Listed below are 13 crystals that contain sulfur together with their mean nearest-neighbour distance and maximum zone-centre phonon frequency without LO shift. The values come from PBEsol calculations performed in VASP.

| crystal | structure | mean nearest-neighbour distance (Å) | max. phonon at Γ, no LO shift (cm⁻¹) |
|---|---|---|---|
| Pb3SeS2 | P-3m1 | 2.97 | 228.7 |
| PbS | NiAs type | 2.97 | 238.2 |
| Cd2TeS | P4/mmm | 2.87 | 168.5 |
| Cd2SeS | P-6m2 | 2.76 | 211.7 |
| Ba3Y2S6 | I4/mmm | 2.71 | 371.2 |
| Hg5Se2S3 | I-4m2 | 2.59 | 260.7 |
| Mn2SeS | P-6m2 | 2.49 | 275.6 |
| HfSnSO | P3m1 | 2.46 | 432.5 |
| CuBiS2 | I-42d | 2.39 | 287.1 |
| Zn3HgSeS3 | R3m | 2.37 | 301.4 |
| Zn2HgS3 | I-4m2 | 2.36 | 310.4 |
| Co2SO | P-6m2 | 2.15 | 429.6 |
| AgCSN | P6_3mc | 1.53 | 2206.4 |

Taken as a whole, the entries with a larger mean nearest-neighbour distance show a lower maximum zone-centre phonon frequency without LO shift in most cases. One departure concerns Ba3Y2S6 and CuBiS2. The mean nearest-neighbour distance is 2.71 Å for Ba3Y2S6 and 2.39 Å for CuBiS2, while the maximum zone-centre phonon frequency without LO shift is 371.2 cm⁻¹ and 287.1 cm⁻¹ respectively, so the maximum zone-centre phonon frequency without LO shift of Ba3Y2S6 is higher despite the larger mean nearest-neighbour distance. A second departure is seen for HfSnSO relative to Zn2HgS3: the mean nearest-neighbour distance of HfSnSO is larger, 2.46 Å versus 2.36 Å, whereas its maximum zone-centre phonon frequency without LO shift is higher, 432.5 cm⁻¹ versus 310.4 cm⁻¹.